The mean nearest-neighbour distance, surface energy, band gap and electron affinity of films with (110) faces

The following table summarises the mean nearest-neighbour distance, surface energy, band gap and electron affinity obtained so far for 15 films with (110) faces. Every value comes from a calculation with r2SCAN, run in VASP 6.6.1.

```
crystal       crystal structure    film  mean nearest-neighbour distance (Å)  surface energy (J/m²)  band gap (eV)  electron affinity (eV)
PbO2(110)                rutile  10.6 Å                               2.1341                   0.85            0.2                     7.2
AlSb(110)           zinc blende   6.5 Å                               2.6661                   0.69            0.3                     4.9
HgSe(110)           zinc blende  17.4 Å                               2.6106                   0.18            0.3                     5.2
Na3Sb(110)                Fm-3m  10.7 Å                               3.0969                   0.40            0.7                     2.7
GaAs(110)           zinc blende  22.0 Å                               2.4440                   0.72            1.2                     4.0
GaCuTe2(110)              I-42d   4.2 Å                               2.5330                   0.32            1.5                     3.7
ZnO(110)            zinc blende   8.1 Å                               1.9207                   1.16            1.6                     4.5
Al2AsP(110)              Pmn2_1  10.2 Å                               2.3487                   0.83            2.0                     3.7
LiInO2(110)            I4_1/amd   9.2 Å                               1.9975                   1.63            2.1                     3.6
MgO(110)              rock salt  10.4 Å                               2.0423                   2.52            2.7                     2.2
HfSnO4(110)              I4_1md   9.7 Å                               2.0080                   1.52            3.0                     5.2
Mg2SeS(110)              P4/mmm  10.6 Å                               2.5905                   0.40            3.1                     2.7
BeS(110)            zinc blende  15.5 Å                               2.0786                   0.70            3.3                     3.4
Si2N2O(110)              Cmc2_1   9.4 Å                               1.6466                   2.05            4.2                     2.7
SrCl2(110)             fluorite  17.1 Å                               2.9769                   0.33            5.3                     1.1
```

Of all the entries, Na3Sb(110) shows the largest mean nearest-neighbour distance, namely 3.0969 Å, and Si2N2O(110) the smallest, namely 1.6466 Å. Looking across the table, the mean nearest-neighbour distance and the surface energy mostly move in opposite directions, so that a larger mean nearest-neighbour distance usually comes with a lower surface energy. The comparison between AlSb(110) and GaCuTe2(110) runs the other way. Although the mean nearest-neighbour distance of AlSb(110) is larger, at 2.6661 Å against 2.5330 Å, its surface energy is higher, at 0.69 J/m² against 0.32 J/m². Although the mean nearest-neighbour distance of MgO(110) (2.0423 Å) is very close to that of BeS(110) (2.0786 Å), the two differ clearly in surface energy, with 2.52 J/m² against 0.70 J/m².